# Computed band gap, formation energy and mean nearest-neighbour distance for crystals of three elements

What we had here were 9 crystals of three elements, and for each of them we calculated the band gap, formation energy and mean nearest-neighbour distance with r2SCAN+rVV10, using VASP.

```
crystal,structure,band gap (eV),formation energy (eV/atom),mean nearest-neighbour distance (Å)
Hf3GeO8,Pm-3m,0.000,-3.1717,2.13
NaCdF3,cubic perovskite,3.153,-2.4865,2.36
TiPt2S6,P-31m,0.921,-0.7989,2.40
HfPtS4,P-3m1,0.952,-1.1957,2.46
ScAgS2,P-42_1m,0.943,-1.4482,2.54
PtWTe4,P2/m,0.000,-0.0583,2.71
HfGeSe,P4/nmm,0.000,-1.0776,2.73
HfPdTe4,P2/m,0.000,-0.5587,2.77
Sb2TeSe2,R3m,0.524,-0.2360,2.91
```

When we lined up formation energy against mean nearest-neighbour distance, the crystals with a higher formation energy mostly had a larger mean nearest-neighbour distance too, though not in every case. One exception was TiPt2S6 against ScAgS2. TiPt2S6 had the higher formation energy (-0.7989 eV/atom against -1.4482 eV/atom), yet its mean nearest-neighbour distance was smaller, 2.40 Å against 2.54 Å. Another case like that was PtWTe4 versus HfPdTe4. The formation energy of PtWTe4 came out at -0.0583 eV/atom and that of HfPdTe4 at -0.5587 eV/atom, so PtWTe4 was ahead there, but the mean nearest-neighbour distance of PtWTe4 was smaller at 2.71 Å, compared with 2.77 Å for HfPdTe4. Sb2TeSe2 stood out with the largest mean nearest-neighbour distance of the set, 2.91 Å, and Hf3GeO8 with the smallest mean nearest-neighbour distance, 2.13 Å.